**Ionisation energy and band gap for a set of films with (11-20) faces**

For 8 films with (11-20) faces, we calculated the ionisation energy and band gap with rSCAN in GPAW, and the results are collected in the table below. Each structure had been relaxed with r2SCAN before the present calculations.

```
crystal          crystal structure             film  ionisation energy (eV)  band gap (eV)
NaBiF4(11-20)                 R-3m            6.0 Å                     6.5            4.2
GaAlP2(11-20)                 P3m1            3.8 Å                     6.2            2.4
AlAs(11-20)               wurtzite            6.0 Å                     5.8            1.4
Si2GeSn(11-20)                P3m1  4.1 Å, H-capped                     5.7            2.8
ZnHgTeSe(11-20)                R3m            6.5 Å                     5.6            1.3
In2AsP(11-20)                  R3m            8.4 Å                     5.4            1.3
Al2PN(11-20)                  P3m1            8.6 Å                     5.3            1.5
SrGaSiH(11-20)                P3m1            4.2 Å                     4.0            0.8
```

With few exceptions, the ionisation energy is higher where the band gap is larger. Exceptions do occur. Al2PN(11-20) has a larger band gap than ZnHgTeSe(11-20) (1.5 eV against 1.3 eV), yet its ionisation energy is lower (5.3 eV against 5.6 eV). The ionisation energy ranges from 4.0 eV for SrGaSiH(11-20) to 6.5 eV for NaBiF4(11-20).